Extinction coefficient at 589 nm, density and refractive index at 193 nm for crystals that contain indium

I calculated the extinction coefficient at 589 nm, density and refractive index at 193 nm of 20 crystals that contain indium with r2SCAN, using VASP 6.6.1, and put the results in the table below. The average atomic mass is fixed by the formula, so it doesn't depend on the calculations.

| crystal | structure | mean atomic mass (u) | extinction coefficient at 589 nm | density (g/cm³) | refractive index at 193 nm |
|---|---|---|---|---|---|
| Al7InN8 | P-3m1 | 26.0 | 0.000 | 4.782 | 3.2 |
| MgZnGa2In2O8 | Pm | 41.9 | 0.001 | 5.953 | 2.1 |
| GaInS3 | Cc | 56.1 | 0.055 | 3.797 | 2.4 |
| VIn3O6 | R3 | 49.1 | 0.057 | 6.730 | 2.2 |
| AlGa4In3P8 | Pm | 56.1 | 0.058 | 4.189 | 1.4 |
| VInO3 | R3c | 42.8 | 0.060 | 6.261 | 2.3 |
| ZnGa2In2CuO8 | Pm | 44.7 | 0.065 | 6.359 | 2.0 |
| GaInCuO4 | R3m | 44.6 | 0.144 | 6.380 | 1.9 |
| AlGa4In3As8 | Pm | 78.1 | 0.383 | 5.223 | 1.2 |
| In4Cu4SeS7 | Imm2 | 63.6 | 0.658 | 4.884 | 2.0 |
| In4Cu4Se7S | Imm2 | 81.1 | 0.870 | 5.582 | 1.9 |
| InCuSe2 | P-4m2 | 84.1 | 0.929 | 5.677 | 1.9 |
| ZnIn2SnSb4 | Amm2 | 112.6 | 1.305 | 5.602 | 0.8 |
| GaInSbAs | Pmm2 | 95.3 | 1.337 | 5.515 | 1.0 |
| ZnIn2SnSb4 | Pmm2 | 112.6 | 1.489 | 5.580 | 0.8 |
| InTe | rock salt | 121.2 | 1.539 | 6.658 | 1.2 |
| ZnIn2SnSb4 | I-42m | 112.6 | 1.609 | 5.598 | 0.8 |
| Sc2In2Sb3F3 | C2 | 74.2 | 2.057 | 4.807 | 1.0 |
| Al7InAs8 | P-3m1 | 56.4 | 3.168 | 4.993 | 1.1 |
| In8AgAu | C222 | 122.3 | 5.647 | 8.101 | 0.5 |

- The extinction coefficient at 589 nm and the refractive index at 193 nm run against each other fairly well: a higher extinction coefficient at 589 nm mostly means a lower refractive index at 193 nm, with some exceptions.
- One case that doesn't fit is In4Cu4SeS7 compared with AlGa4In3P8. The extinction coefficient at 589 nm of In4Cu4SeS7 is 0.658 and that of AlGa4In3P8 is 0.058, but the refractive index at 193 nm of In4Cu4SeS7 (2.0) is higher than the 1.4 of AlGa4In3P8.
- In8AgAu has the highest extinction coefficient at 589 nm in the table at 5.647, and Al7InN8 has the lowest extinction coefficient at 589 nm at 0.000.
- The mean extinction coefficient at 589 nm is 0.065 among the 5 crystals that contain oxygen, against 1.407 among those that don't.